# Change in volume per atom, gap between filled and empty levels and distance to the site's neighbours of point defects in crystals that contain oxygen

The values in this table are change in volume per atom, gap between filled and empty levels and distance to the site's neighbours for 9 point defects in crystals that contain oxygen, calculated in the unnamed code at the PBEsol level.

```
crystal    crystal structure                      defect  change in volume (%)  gap between filled and empty levels (eV)  mean distance to neighbours (Å)
Mg2SiO4               spinel  As-doped, cell of 28 atoms                   8.8                                      0.00                             2.15
ZnAg2O4             I4_1/amd  Ga-doped, cell of 28 atoms                   0.2                                      0.00                             1.87
HfTi3O8                 C222  Nb-doped, cell of 36 atoms                   1.2                                      0.00                             1.97
Zr3TiO8                P-43m  Bi-doped, cell of 48 atoms                   2.0                                      0.29                             2.10
In2SiGeO7                 Cm  Al-doped, cell of 44 atoms                   0.3                                      0.30                             1.78
TiO2                P4_2/mnm  Se-doped, cell of 48 atoms                   3.6                                      1.37                             2.42
YGaO3                 P6_3cm  Se-doped, cell of 30 atoms                   5.0                                      2.16                             2.29
LaCuO2                  R-3m   S-doped, cell of 32 atoms                   3.0                                      2.22                             1.99
TaAlO4                  Pbcn  Nb-doped, cell of 48 atoms                   0.0                                      3.19                             2.00
```

Crystals with a larger distance to the site's neighbours tend to have a larger change in volume per atom as well, though this is a tendency rather than a strict rule. Se-doped TiO2 goes against this. Its distance to the site's neighbours is larger than that of As-doped Mg2SiO4 (2.42 Å against 2.15 Å), yet its change in volume per atom is smaller (3.6 % against 8.8 %).